Results for crystals of space group Cm: volume per atom and net spin moment per atom

The following values are calculated, not measured: volume per atom and net spin moment per atom for 7 crystals of space group Cm, obtained with PBE in the unnamed code.

```
crystal,volume per atom (Å³),net moment per atom (μB)
MnHgSe2,27.57,0.000
Nb3Co3Ni5,12.52,0.035
MgCoO2,12.06,0.750
MnFe4Pd11,14.66,1.234
Ti2Nb3VN6,10.12,0.029
NiCuAgPd,14.15,0.106
MnFe4Ni11,11.27,1.315
```

The largest volume per atom in the table belongs to MnHgSe2 (27.57 Å³), and the smallest to Ti2Nb3VN6 (10.12 Å³). I see no clear relation between the net spin moment per atom and the volume per atom in this table. For the 3 crystals that contain manganese, the volume per atom averages 17.83 Å³. The remaining crystals average 12.21 Å³.